Films that contain carbon, calculated ionisation energy, minimum direct gap and mean nearest-neighbour distance

The ionisation energy, minimum direct gap and mean nearest-neighbour distance given here for 13 films that contain carbon were calculated, with PBEsol as the method and VASP as the code.

```
crystal        crystal structure                    film  ionisation energy (eV)  minimum direct gap (eV)  mean nearest-neighbour distance (Å)
KCSN(010)                      –  13 Å, S at the surface                    5.96                    4.149                               1.7131
Sc2CS(11-20)                P3m1                   5.6 Å                    3.55                    1.071                               2.1491
Al4C3(11-20)                R-3m                   6.7 Å                    4.80                    1.663                               1.9524
In2CS(11-20)                 R3m                   5.7 Å                    4.80                    0.458                               2.2353
Si7C(11-20)                  R3m                   3.7 Å                    5.17                    0.742                               2.1010
TiSiC2(10-10)             P6_3mc                  14.0 Å                    4.90                    0.524                               1.9004
Al2CO(11-20)               P-6m2                   5.2 Å                    4.90                    2.470                               1.9338
CdSiCS(11-20)               P3m1                   6.7 Å                    4.88                    1.202                               2.0107
RbC2N3(010)                 Pbcm                   9.8 Å                    6.20                    4.410                               1.4854
CO2(0001)                 P3_121                   7.7 Å                    9.22                    5.512                               1.3340
Se2C5O8(0001)                  –  8 Å, Se at the surface                    5.04                    1.815                               1.4300
ZrSiC2(10-10)             P6_3mc                  14.2 Å                    3.24                    0.375                               1.9423
HfSiC2(11-20)             P6_3mc                   6.7 Å                    3.88                    1.040                               1.9017
```

The mean nearest-neighbour distance ranges from 1.3340 Å for CO2(0001) to 2.2353 Å for In2CS(11-20). In most cases, the crystal with the larger minimum direct gap has the smaller mean nearest-neighbour distance. Compare Sc2CS(11-20) and ZrSiC2(10-10): Sc2CS(11-20) has a larger minimum direct gap, 1.071 eV against 0.375 eV, and still its mean nearest-neighbour distance of 2.1491 Å is larger than the 1.9423 Å of ZrSiC2(10-10).